Work function, mean nearest-neighbour distance and band gap of films with (010) faces

This table gives work function, mean nearest-neighbour distance and band gap for 13 films with (010) faces, all values calculated with r2SCAN in GPAW.

| crystal | crystal structure | film | work function (eV) | mean nearest-neighbour distance (Å) | band gap (eV) |
|---|---|---|---|---|---|
| Hf2TaC3(010) | Immm | 9.1 Å | 3.551 | 2.2155 | 0.0 |
| NiSi(010) | Pmmn | 6.5 Å | 4.905 | 2.2962 | 0.0 |
| PdGe(010) | Pnma | 7.1 Å | 4.552 | 2.4568 | 0.0 |
| WMoSi4(010) | Cmmm | 11.7 Å | 4.543 | 2.5448 | 0.0 |
| NbW(010) | Cmmm | 4.5 Å | 4.604 | 2.6665 | 0.0 |
| WMo(010) | Cmme | 8.9 Å | 4.728 | 2.6694 | 0.0 |
| TiNiGe(010) | Pnma | 3.8 Å | 4.414 | 2.3560 | 0.0 |
| In2Pd(010) | I4/mmm | 3.7 Å | 3.812 | 2.7376 | 0.0 |
| MoSiGe(010) | Fdd2 | 11.0 Å | 4.314 | 2.4973 | 0.0 |
| RuAs4(010) | P2_1/c | 7.6 Å | 4.833 | 2.4224 | 0.0 |
| TeSe(010) | – | 9 Å, Se at the surface | 4.942 | 2.5958 | 0.0 |
| W2Si3Ge(010) | Amm2 | 6.9 Å | 4.331 | 2.5205 | 0.0 |
| TiGe2(010) | Fddd | 8.5 Å | 4.506 | 2.5880 | 0.0 |

In2Pd(010) has the largest mean nearest-neighbour distance in the table, at 2.7376 Å, and Hf2TaC3(010) the smallest, at 2.2155 Å. Across the table, work function does not follow mean nearest-neighbour distance in any evident way.